**Summary: Sommerfeld coefficient and maximum lasting d-shell moment of crystals of space group I4/mmm**

I calculated the Sommerfeld coefficient and maximum lasting d-shell moment of 9 crystals of space group I4/mmm with PBEsol+DMFT, using w2dynamics, and the values are collected below. The crystal structures had been relaxed with PBEsol before these calculations. The DMFT results are for the paramagnetic state at 600 K. Only the mean atomic mass is not a calculated quantity here, since it follows from the formula.

```
crystal     Sommerfeld coefficient γ (mJ/(K²·mol of atoms))  mean atomic mass (u)  max. lasting moment of a d shell (μB)
La2CuO4                                               0.402                  57.9                                  0.165
Sc2CuO4                                               0.503                  31.1                                  0.225
Y2CuO4                                                0.518                  43.6                                  0.226
FeSiGe                                                1.188                  52.2                                  0.252
InNi4Sn2Sb                                            1.815                  88.6                                  0.079
LaCo2Ge2                                              2.416                  80.4                                  0.266
Mn8Cr                                                11.150                  54.6                                  1.074
Fe3Co5                                               13.660                  57.8                                  1.628
Al3Co4                                               13.751                  45.2                                  0.666
```

The largest Sommerfeld coefficient I found is that of Al3Co4 (13.751 mJ/(K²·mol of atoms)). The smallest Sommerfeld coefficient is that of La2CuO4 (0.402 mJ/(K²·mol of atoms)). Most crystals with a larger Sommerfeld coefficient also have a larger maximum lasting d-shell moment. InNi4Sn2Sb and Sc2CuO4 go against this. InNi4Sn2Sb has the larger Sommerfeld coefficient of the two (1.815 mJ/(K²·mol of atoms) against 0.503 mJ/(K²·mol of atoms)), but its maximum lasting d-shell moment of 0.079 μB is smaller than the 0.225 μB of Sc2CuO4. In the series Sc2CuO4 0.503 mJ/(K²·mol of atoms), Y2CuO4 0.518 mJ/(K²·mol of atoms), La2CuO4 0.402 mJ/(K²·mol of atoms), where one element moves down a group, the Sommerfeld coefficient does not change in one direction.